I ran Stillinger-Weber calculations in LAMMPS for 13 crystals of space group P3m1, and the table gives the elastic constant C13, elastic constant C33 and density that came out of them.

\begin{tabular}{lrrr}
\hline
crystal & C13 (GPa) & C33 (GPa) & density (g/cm³) \\
\hline
ZnCd2S3 & 42.75 & 133 & 4.7 \\
Zn6Te2SeS3 & 66.23 & 125 & 4.9 \\
Cd6Te2SeS3 & 30.56 & 100 & 5.4 \\
Cd5HgSeS5 & 33.36 & 116 & 5.5 \\
Cd4Se3S & 29.92 & 106 & 5.5 \\
ZnCdSe2 & 34.61 & 96 & 5.6 \\
Zn5CdTe5S & 39.64 & 94 & 5.6 \\
Cd3TeSeS & 30.04 & 97 & 5.6 \\
ZnCd2Te3 & 29.62 & 74 & 5.8 \\
ZnCd2HgSe4 & 34.35 & 91 & 6.3 \\
ZnHg3Te2S2 & 42.05 & 92 & 7.4 \\
Hg6Te2SeS3 & 40.41 & 86 & 8.0 \\
Hg6Te3Se2S & 34.95 & 76 & 8.1 \\
\hline
\end{tabular}

The density ranges from 4.7 g/cm³ for ZnCd2S3 to 8.1 g/cm³ for Hg6Te3Se2S. As a tendency, the elastic constant C33 falls as the density rises in this table.

ZnHg3Te2S2 and ZnCd2Te3 go against this: with 7.4 g/cm³ against 5.8 g/cm³, ZnHg3Te2S2 has the higher density, while its elastic constant C33 (92 GPa) is higher than that of ZnCd2Te3 (74 GPa). For Zn6Te2SeS3 4.9 g/cm³, Cd6Te2SeS3 5.4 g/cm³, Hg6Te2SeS3 8.0 g/cm³, where one element is replaced by the next heavier member of its group, the density goes up every time. Averaged over the 5 crystals that contain mercury, the density is 7.1 g/cm³, compared with 5.4 g/cm³ for the remaining crystals.